For 10 crystals of three elements, the table lists maximum atomic spin moments. These are calculated values, obtained with LAK in VASP 6.6.1. For the geometries, I used structures that had been relaxed with LDA beforehand. Unlike the other values, the mean atomic mass does not depend on the calculations, only on the formula.

<table>
<tr><th>crystal</th><th>max. spin moment of an atom (μB)</th><th>mean atomic mass (u)</th></tr>
<tr><td>TaCrC2 (R-3m)</td><td>2.349</td><td>64.2</td></tr>
<tr><td>FeSbO3 (R3m)</td><td>4.215</td><td>45.1</td></tr>
<tr><td>TiMnO4 (Cmmm)</td><td>2.779</td><td>27.8</td></tr>
<tr><td>Mn2FePt3 (Cmmm)</td><td>3.856</td><td>125.2</td></tr>
<tr><td>Al2Co2Ni (P3m1)</td><td>2.043</td><td>46.1</td></tr>
<tr><td>VOF (R-3)</td><td>1.881</td><td>28.6</td></tr>
<tr><td>CrAl2Fe (P4/mmm)</td><td>3.409</td><td>40.5</td></tr>
<tr><td>HfGa6Fe6 (Immm)</td><td>2.518</td><td>71.7</td></tr>
<tr><td>MnCuP (Pnma)</td><td>2.981</td><td>49.8</td></tr>
<tr><td>MnNiP (Pnma)</td><td>2.953</td><td>48.2</td></tr>
</table>

FeSbO3 has the largest maximum atomic spin moment in the table, at 4.215 μB, and VOF the smallest, at 1.881 μB. There is no obvious link between the mean atomic mass and the maximum atomic spin moment here.